The density of states near the Fermi level, density and mean nearest-neighbour distance shown below were computed for 9 crystals of space group P3m1 that contain sulfur using rev-vdW-DF2 in VASP 6.6.1.

| crystal | DOS within 0.2 eV of the Fermi level (states/eV per atom) | density (g/cm³) | mean nearest-neighbour distance (Å) |
|---|---|---|---|
| ZrTiVS6 | 0.3 | 3.648 | 2.4544 |
| PtSeS | 0.2 | 8.823 | 2.4627 |
| NbMoSe2S2 | 0.5 | 5.702 | 2.4909 |
| HfVSe2S2 | 0.3 | 5.936 | 2.4995 |
| ZrWSeS3 | 0.3 | 5.991 | 2.5156 |
| Nb2TeS3 | 1.0 | 5.407 | 2.5312 |
| Ta2ReSe4S2 | 0.7 | 8.021 | 2.5349 |
| TiTeS | 0.5 | 5.071 | 2.6015 |
| ReMoTe3S | 0.6 | 8.261 | 2.6177 |

The highest density in the table belongs to PtSeS (8.823 g/cm³), and the lowest to ZrTiVS6 (3.648 g/cm³). Knowing the density of a crystal in this set says little about its mean nearest-neighbour distance.